The table below lists the surface energy and band gap of 13 films that contain arsenic, as calculated with PBEsol in GPAW with local orbitals.

```
crystal            crystal structure    film  surface energy (J/m²)  band gap (eV)
Zn2AsI(11-20)                   P3m1   6.2 Å                   0.36            1.8
MgAs2O6(100)                P4_2/mnm   8.9 Å                   0.74            1.6
GaAlAs2(11-20)                  P3m1   8.0 Å                   0.69            1.4
GaInSbAs(11-20)                 P3m1   8.6 Å                   0.35            1.0
AlIn2SbAs2(11-20)               P3m1   8.7 Å                   0.58            1.0
InAs(110)                zinc blende  12.9 Å                   0.59            0.6
AlBSbAs(11-20)                   R3m   7.7 Å                   0.87            0.6
AlGaSbAs(11-20)                  R3m  10.5 Å                   0.63            0.5
AlGa2BAs4(11-20)                P3m1   5.8 Å                   0.60            0.2
As3P(10-11)                     R-3m  21.7 Å                   0.50            0.0
In3Sb2As(10-10)                P-3m1   7.1 Å                   0.55            0.0
In2SbAs(010)                      Cm   8.5 Å                   0.49            0.0
NbSiAs(100)                   P4/nmm   6.9 Å                   2.15            0.0
```

NbSiAs(100) shows the highest surface energy in the table (2.15 J/m²), while the lowest belongs to GaInSbAs(11-20) (0.35 J/m²). The band gap does not follow the surface energy in any evident way here.